Crystals of space group P4mm: calculated volume per atom and density

The values in this table were calculated, not taken from elsewhere: volume per atom and density for 13 crystals of space group P4mm, from PBEsol runs in GPAW. I took the mean atomic mass directly from the formula, as it did not come out of the calculations.

```
crystal     volume per atom (Å³)  density (g/cm³)  mean atomic mass (u)
PdPtIrSi3                 13.774            11.61                 96.33
ZnInCdPt                  17.512            11.56                121.92
LaYGa4Pt4                 18.577            11.50                128.70
Hf5Nb3C8                  11.772            11.17                 79.20
HfTi2Pb3O9                13.027             8.84                 69.32
MnCr3GaSn                 12.876             8.58                 66.56
InCuSn                    20.252             8.12                 99.03
BaPd2AsP                  20.730             7.31                 91.21
Na2Ag2TeS                 21.987             5.30                 70.23
SrTiO3                    11.861             5.14                 36.70
MoTeO6                    13.535             4.90                 39.94
MgCu                      15.580             4.68                 43.93
Cs2KLiCl4                 34.431             2.73                 56.71
```

There was a general tendency for a higher mean atomic mass to go with a higher density. InCuSn and Hf5Nb3C8 did not fit this. The mean atomic mass of InCuSn was higher (99.03 u against 79.20 u), but its density was lower, 8.12 g/cm³ against 11.17 g/cm³.

Hf5Nb3C8 had the lighter atoms, yet InCuSn was less dense. The reason was the larger volume per atom of InCuSn, 20.252 Å³ compared with 11.772 Å³, since density is the mean atomic mass divided by the volume per atom. Averaged over the 3 crystals that contain platinum, the density was 11.56 g/cm³. For the others the mean was 6.68 g/cm³.